Mean nearest-neighbour distance, elastic constant C33 and minimum optical phonon frequency of crystals of space group P3m1

Calculations with PET-MAD-S 1.6 in UPET 0.3.1 supply the mean nearest-neighbour distance, elastic constant C33 and minimum optical phonon frequency of 18 crystals of space group P3m1, which the following table sets side by side.

| crystal | mean nearest-neighbour distance (Å) | C33 (GPa) | min. optical phonon at Γ (cm⁻¹) |
|---|---|---|---|
| Ga5BAs2N4 | 1.943 | 295 | 50.00 |
| Si4SnC5 | 1.902 | 484 | 103.95 |
| HgPbTe2 | 2.925 | 43 | 12.36 |
| BaHfS3 | 2.672 | 79 | 68.40 |
| AlGa5As2N4 | 2.016 | 260 | 46.80 |
| HfWC | 2.185 | 432 | 107.29 |
| Al3CuIrMo3 | 2.577 | 320 | 91.51 |
| AlGaIn4As6 | 2.546 | 125 | 30.82 |
| CdSnTeSe | 2.789 | 41 | 43.60 |
| Zn2AsI | 2.476 | 40 | 47.17 |
| HfTiPC | 2.313 | 288 | 179.65 |
| In2PN | 2.268 | 176 | 68.56 |
| Mg4TeSe2S | 2.559 | 73 | 38.99 |
| TaVGe | 2.574 | 277 | 123.15 |
| MgZn2BeTe4 | 2.594 | 96 | 34.00 |
| B3AsPN | 1.792 | 503 | 161.17 |
| Ta2GeSnC2 | 2.182 | 224 | 59.50 |
| Zn2Hg2SeS3 | 2.442 | 112 | 21.16 |

Where the elastic constant C33 is higher, the minimum optical phonon frequency tends to be higher too. With an elastic constant C33 of 112 GPa, Zn2Hg2SeS3 outranks Zn2AsI at 40 GPa. Its minimum optical phonon frequency, however, comes out lower: 21.16 cm⁻¹ for Zn2Hg2SeS3 against 47.17 cm⁻¹ for Zn2AsI. B3AsPN has the highest elastic constant C33 in the table, 503 GPa, while Zn2AsI has the lowest, 40 GPa. The 4 crystals that contain tellurium have a mean elastic constant C33 of 63 GPa, while the others average 258 GPa.